# Band gaps of crystals that contain germanium

The table below lists the band gaps of 8 crystals that contain germanium, as calculated with PBEsol in SIESTA 5.4.2. The mean atomic mass is not a result of the calculations but follows directly from the chemical formula.

| crystal | structure | mean atomic mass (u) | band gap (eV) |
|---|---|---|---|
| Si5GeN8 | R-3m | 23.22 | 2.295 |
| Ba2Si3Ge | Imm2 | 71.92 | 0.000 |
| Sr2Mn2SiGe | Pmm2 | 64.31 | 0.000 |
| GeSn2Te2S | P3m1 | 99.55 | 0.166 |
| Ge3Sn3N8 | Pm | 49.01 | 0.681 |
| Si7Ge4Sn | Cm | 50.49 | 0.200 |
| NbW3Si7Ge | I4mm | 76.14 | 0.000 |
| SiGeSn | Imm2 | 73.14 | 0.000 |

As a rule, those crystals whose band gap is larger have a mean atomic mass that is lower. Not every crystal fits. GeSn2Te2S has a larger band gap than Ba2Si3Ge (0.166 eV against 0.000 eV), but a higher mean atomic mass (99.55 u against 71.92 u).